Crystals that contain oxygen: calculated band gaps

For 9 crystals that contain oxygen, we calculated the band gaps with WC, using PySCF 2.15.1, and the results are collected in the table below. All structures had previously been relaxed with LDA, a different method from the one used for the properties. Unlike the other columns, the mean atomic mass comes from the formula rather than from the calculations.

```
crystal    structure  band gap (eV)  mean atomic mass (u)
LiTaO3           R3c            3.9                  47.2
Li2TaNbO6         R3            3.5                  38.4
LiNbO3           R3c            3.5                  29.6
ScNbPb2O6       Pmm2            2.2                  64.8
LaYAl2O6         R32            4.6                  37.8
ZrHfO4         P-4m2            4.3                  55.6
LaAl2BiO6        R32            2.6                  49.8
NbAlPb2O6       Pmm2            1.3                  63.0
LaNbPb2O6       Pmm2            1.6                  74.2
```

Of all the entries, LaYAl2O6 reaches the largest band gap, 4.6 eV, whereas NbAlPb2O6 shows the smallest, 1.3 eV. There is a broad tendency for the band gap to be smaller in crystals whose mean atomic mass is higher. An exception is ZrHfO4: its mean atomic mass is higher than that of Li2TaNbO6 (55.6 u against 38.4 u), yet its band gap is larger (4.3 eV against 3.5 eV). For the 3 crystals that contain lead, the mean band gap comes to 1.7 eV, against 3.7 eV for all others.